Calculations with rev-vdW-DF2 in Quantum ESPRESSO yielded the Fermi velocities of 7 crystals that contain tungsten, which are listed below. These calculations were performed on structures relaxed earlier with PBEsol. The mean atomic mass was obtained from the formula and not from the calculations.

| crystal | mean Fermi velocity (×10⁵ m/s) | mean atomic mass (u) |
|---|---|---|
| TiWN2 (P-6m2) | 2.434 | 64.93 |
| TiW2 (CdI2 type) | 3.831 | 138.52 |
| WSiGe (I4mm) | 4.924 | 94.85 |
| NbWMo2 (Imm2) | 7.596 | 117.16 |
| TaW2 (CdI2 type) | 7.905 | 182.88 |
| W2Mo (CdI2 type) | 7.998 | 154.54 |
| NbW2 (CdI2 type) | 8.271 | 153.53 |

- The Fermi velocity tends to be higher where the mean atomic mass is higher, although the trend is not strict.
- Not all crystals follow this pattern. The mean atomic mass is higher for TaW2 (182.88 u) than for NbW2 (153.53 u), whereas the Fermi velocity of TaW2 (7.905 ×10⁵ m/s) is lower than that of NbW2 (8.271 ×10⁵ m/s).
- The highest Fermi velocity in the table is that of NbW2, at 8.271 ×10⁵ m/s, whereas TiWN2, at 2.434 ×10⁵ m/s, has the lowest.